This page collects 7 crystals of four elements together with their effective electron mass, effective hole mass and band gap, which we calculated with PBEsol using GPAW. The mean atomic mass is included for reference and is fixed by the formula, not by any calculation.

\begin{tabular}{lrrrrr}
\hline
crystal & structure & electron mass (mₑ) & hole mass (mₑ) & mean atomic mass (u) & band gap (eV) \\
\hline
CaHf2PbO6 & R3m & 0.4 & 1.6 & 70.0 & 3.610 \\
MgHgHF3 & Cmcm & 0.7 & 2.0 & 47.1 & 2.867 \\
K2GaInSe4 & I-42m & 0.2 & 0.8 & 72.3 & 1.928 \\
Mg5PbSe4S2 & Cm & 2.0 & 0.7 & 59.1 & 1.575 \\
K4CuAgP2 & C2/m & 0.4 & 1.9 & 48.7 & 1.104 \\
CuBiC2O6 & R-3 & 1.5 & 2.9 & 39.3 & 1.068 \\
Sn3TeSe3S2 & R3 & 0.3 & 0.6 & 87.2 & 0.328 \\
\hline
\end{tabular}

- The effective hole mass ranges from 0.6 mₑ for Sn3TeSe3S2 up to 2.9 mₑ for CuBiC2O6.
- There is a general tendency for the mean atomic mass to be lower in crystals whose effective hole mass is larger, with some exceptions.
- One exception to this is CaHf2PbO6, which has a larger effective hole mass than Mg5PbSe4S2 (1.6 mₑ against 0.7 mₑ), yet its mean atomic mass of 70.0 u is higher than the 59.1 u of Mg5PbSe4S2.
- Splitting the table helps here: the 3 crystals that contain selenium reach a mean effective hole mass of 0.7 mₑ, and the remaining ones 2.1 mₑ.